Calculations with r2SCAN+rVV10 in VASP were carried out for 10 crystals of two elements, and the resulting Fermi velocity and density of states near the Fermi level are tabulated below. The crystal structures had been relaxed with r2SCAN before these calculations were made.

```
crystal,structure,mean Fermi velocity (×10⁵ m/s),DOS within 0.2 eV of the Fermi level (states/eV per atom)
TaC,zinc blende,7.612,0.32
ThN,rock salt,7.414,0.47
RhGe,wurtzite,6.801,0.47
LaTe,rock salt,6.616,0.68
WMo,CsCl type,6.596,0.48
AcH2,fluorite,5.983,0.29
ScH2,fluorite,5.953,0.22
FeSi2,fluorite,4.330,0.84
TiH2,fluorite,1.972,0.55
FeSi,CsCl type,1.710,0.32
```

If the crystals are sorted by density of states near the Fermi level, the values of Fermi velocity show no recognisable trend. At one end of the range lies FeSi2, whose density of states near the Fermi level of 0.84 states/eV per atom is the highest in the table. At the other end lies ScH2, with 0.22 states/eV per atom.